**Distance to the site's neighbours, gap between filled and empty levels and change in volume per atom of point defects in crystals that contain calcium**

This table lists 10 point defects in crystals that contain calcium with their distance to the site's neighbours, gap between filled and empty levels and change in volume per atom. All values were calculated with r2SCAN in the unnamed plane-wave code.

<table>
<tr><th>crystal</th><th>crystal structure</th><th>defect</th><th>mean distance to neighbours (Å)</th><th>gap between filled and empty levels (eV)</th><th>change in volume (%)</th></tr>
<tr><td>CaTa4O11</td><td>P6_322</td><td>P-doped, cell of 32 atoms</td><td>2.5264</td><td>1.4</td><td>1.797</td></tr>
<tr><td>CaF2</td><td>fluorite</td><td>W-doped, cell of 24 atoms</td><td>2.4096</td><td>0.7</td><td>1.603</td></tr>
<tr><td>Ca3LiMgB3N6</td><td>R-3m</td><td>O-doped, cell of 28 atoms</td><td>1.3503</td><td>0.5</td><td>0.362</td></tr>
<tr><td>Ca3SnO</td><td>Pm-3m</td><td>As-doped, cell of 40 atoms</td><td>3.3910</td><td>0.0</td><td>−1.182</td></tr>
<tr><td>CaGe2O5</td><td>P-1</td><td>In-doped, cell of 32 atoms</td><td>2.1218</td><td>0.0</td><td>4.528</td></tr>
<tr><td>CaLa2S4</td><td>I-42d</td><td>I-doped, cell of 28 atoms</td><td>3.2838</td><td>0.0</td><td>2.596</td></tr>
<tr><td>CaFe2Si4O12</td><td>C2</td><td>F-doped, cell of 38 atoms</td><td>1.6339</td><td>0.0</td><td>1.057</td></tr>
<tr><td>CaMoO4</td><td>I4_1/a</td><td>Na-doped, cell of 48 atoms</td><td>2.5055</td><td>0.0</td><td>0.155</td></tr>
<tr><td>Ca2Sn3O8</td><td>C2/m</td><td>Ga-doped, cell of 26 atoms</td><td>1.9994</td><td>0.0</td><td>−1.786</td></tr>
<tr><td>Ca3Zn2Cu2P4</td><td>P-3m1</td><td>Si-doped, cell of 33 atoms</td><td>2.3297</td><td>0.0</td><td>0.858</td></tr>
</table>

Between gap between filled and empty levels and change in volume per atom there is no evident trend across the listed crystals. The largest change in volume per atom in the table belongs to In-doped CaGe2O5, at 4.528 %, and the smallest to Ga-doped Ca2Sn3O8, at −1.786 %.